Calculated outward shift of the neighbours and defect formation energy of point defects in crystals that contain bismuth

This table collects calculated outward shift of the neighbours and defect formation energy for 18 point defects in crystals that contain bismuth, obtained with PBEsol in the unnamed plane-wave code.

```
crystal        crystal structure                                                       defect  mean outward shift of neighbours (Å)  defect formation energy (eV)
LaNiBi              half-Heusler                                 Bi vacancy, cell of 23 atoms                                  0.22                         3.466
La2BiTe                 I4_1/amd                          Bi-on-Te antisite, cell of 32 atoms                                  0.00                         1.073
Ag3BiTe4                    C2/m            Bi-on-Ag antisite (site 2 of 2), cell of 24 atoms                                  0.14                        -0.503
Li4InAg2Bi                   R3m  Ag vacancy (next to 1 Bi, 3 In and 10 Li), cell of 31 atoms                                  0.00                         1.031
LaBiTeO2                    I4mm                          Bi-on-La antisite, cell of 25 atoms                                 -0.04                         5.157
Ge2BiSbTe5                    Cm                   Te vacancy (site 4 of 5), cell of 35 atoms                                 -0.07                         1.499
Bi2Se                      P-3m1                   Bi vacancy (site 2 of 4), cell of 35 atoms                                  0.12                         1.443
NbIr2BiS8                      –             S vacancy (site 5 of 8), sheet, cell of 35 atoms                                 -0.14                         0.924
Bi4Sb2Te9                      –    Bi-on-Te antisite (next to 3 Bi), sheet, cell of 30 atoms                                 -0.09                         1.096
MnBi2Se4                    C2/m            Mn-on-Bi antisite (6-fold site), cell of 28 atoms                                 -0.22                         0.492
Li3BiO4                     P2/c                    O vacancy (5-fold site), cell of 31 atoms                                  0.11                         2.256
NiBi                   NiAs type                          Bi-on-Ni antisite, cell of 32 atoms                                  0.22                         2.439
La4Cu3Bi8                  P-4m2                   Cu vacancy (site 1 of 3), cell of 29 atoms                                 -0.07                        -0.027
Nb6BiSb                     Pm-3                          Nb-on-Bi antisite, cell of 32 atoms                                 -0.04                         0.238
CuBiTeO                   P4/nmm                          Cu-on-Te antisite, cell of 32 atoms                                 -0.21                         2.439
Na3Bi                   P6_3/mmc                                 Bi vacancy, cell of 23 atoms                                  0.14                         1.461
Na6BiP                     P-6m2                  Na vacancy (11-fold site), cell of 23 atoms                                 -0.11                         0.997
GeSnBi4Te4Se4                  –     Sn-on-Bi antisite (site 2 of 4), sheet, cell of 28 atoms                                 -0.01                        -0.102
```

Within this table, the defect formation energy cannot be read from the outward shift of the neighbours. The 3 crystals that contain oxygen have a mean defect formation energy of 3.284 eV. The others have a mean defect formation energy of 1.035 eV.